The following table collects the calculated density and volume per atom of 15 crystals that contain tungsten. The calculations were carried out in UPET at the PET-OMat-S level. Mean atomic masses are included for reference. They are fixed by the formula and are not calculated quantities.

```
crystal            mean atomic mass (u)  density (g/cm³)  volume per atom (Å³)
WMo2 (Fmmm)                      125.25             13.1                  15.9
IrWO4 (P-42_1m)                   73.34             10.5                  11.6
HfTiW2N4O4 (Cm)                   59.51              7.3                  13.6
CrW (CsCl type)                  117.92             14.1                  13.9
Cr2W3MoN6 (R3)                    69.63             12.1                   9.5
Sr2NiWO6 (Fm-3m)                  51.38              6.7                  12.8
VW3Si6Ge2 (Cm)                    76.35              9.1                  13.9
NiW3 (Cu3Au type)                152.55             17.0                  14.9
CrCo10W (Cm)                      68.76             10.2                  11.2
Co3Ni2W2 (I4mm)                   94.55             12.7                  12.4
Ti2W2Si3Ge (Pm)                   77.54              8.4                  15.3
TiVW2N2 (Imm2)                    82.42             11.5                  11.9
RuW (R-3m)                       142.45             15.7                  15.1
AlWMo2N4 (Cm)                     57.34              7.7                  12.3
TiW2 (CdI2 type)                 138.52             14.3                  16.1
```

Crystals with a higher density tend to have a higher mean atomic mass as well. An exception is Cr2W3MoN6 compared with Ti2W2Si3Ge. Although Cr2W3MoN6 has the higher density, 12.1 g/cm³ against 8.4 g/cm³, its mean atomic mass of 69.63 u is lower than the 77.54 u of Ti2W2Si3Ge. The atoms of Ti2W2Si3Ge take up more room than those of Cr2W3MoN6, at 15.3 Å³ against 9.5 Å³ per atom. This is the reason why Ti2W2Si3Ge is less dense despite its heavier atoms. Of the crystals listed, 3 contain oxygen. Their mean density is 8.2 g/cm³, while that of the others is 12.2 g/cm³.